### Calculated density of states near the Fermi level and Fermi velocity for crystals of space group P4/mmm

Take 13 crystals of space group P4/mmm. Their density of states near the Fermi level and Fermi velocity were worked out with r2SCAN in VASP, and that is what the table shows. All crystal structures had been relaxed with LDA before these calculations were run. Keep in mind that the mean atomic mass is fixed by the formula and isn't calculated.

```
crystal  DOS within 0.2 eV of the Fermi level (states/eV per atom)  mean Fermi velocity (×10⁵ m/s)  mean atomic mass (u)
TiVCN                                                          0.5                             5.2                 31.21
CdCuO2                                                         0.2                             6.6                 51.99
SeS                                                            0.5                            15.1                 55.52
WO2F                                                           0.3                             6.4                 58.71
WClO2                                                          0.3                             6.5                 62.82
HfTiN2                                                         0.4                             7.9                 63.59
WBrO2                                                          0.4                             5.8                 73.94
Sc2HfFe                                                        0.9                             2.9                 81.06
HfTi2Fe                                                        0.9                             3.3                 82.52
Zr2HfFe                                                        1.0                             3.6                104.20
HgCdTe2                                                        0.4                             7.0                142.05
HfTa2Fe                                                        0.8                             4.3                149.06
HgPd                                                           0.2                            10.4                153.50
```

If you sort by Fermi velocity, the densities of states near the Fermi level tend to drop as you go, so a higher Fermi velocity mostly goes with a lower density of states near the Fermi level. Compare SeS with WO2F. The Fermi velocity is higher for SeS (15.1 ×10⁵ m/s against 6.4 ×10⁵ m/s), but the density of states near the Fermi level of SeS is higher (0.5 states/eV per atom against 0.3 states/eV per atom).